# Computed formation energy, degree of spin polarisation near the Fermi level and net spin moment per atom of crystals of space group C2/m

Below are the formation energy, degree of spin polarisation near the Fermi level and net spin moment per atom of 11 crystals of space group C2/m. These were computed, not measured. We used PBEsol as run in GPAW.

```
crystal    formation energy (eV/atom)  degree of spin polarisation (%)  net moment per atom (μB)
MnFeCo2                        0.0972                             0.01                     2.003
MnCuB8                         0.1416                             3.65                     0.049
Co2CuRu                        0.2441                            10.86                     0.640
Mn3Fe4Ni                       0.1098                            13.48                     1.594
Co3NiIr2                       0.0482                            14.01                     0.902
Fe2Co3                         0.0486                            33.98                     1.928
ZrTi2CrC4                     −0.5706                            41.95                     0.148
Co5Rh                          0.0600                            46.61                     1.469
Ni3Pt2                        −0.0569                            59.58                     0.545
Co3Pt2                        −0.0445                            61.01                     1.198
Fe2Ni3                        −0.0307                            62.57                     1.404
```

Degree of spin polarisation near the Fermi level and formation energy tended to move in opposite directions. A higher degree of spin polarisation near the Fermi level usually came with a lower formation energy. The tendency failed for Fe2Ni3 and ZrTi2CrC4. Fe2Ni3 had a higher degree of spin polarisation near the Fermi level (62.57 % against 41.95 %). But its formation energy of −0.0307 eV/atom was higher than the −0.5706 eV/atom of ZrTi2CrC4.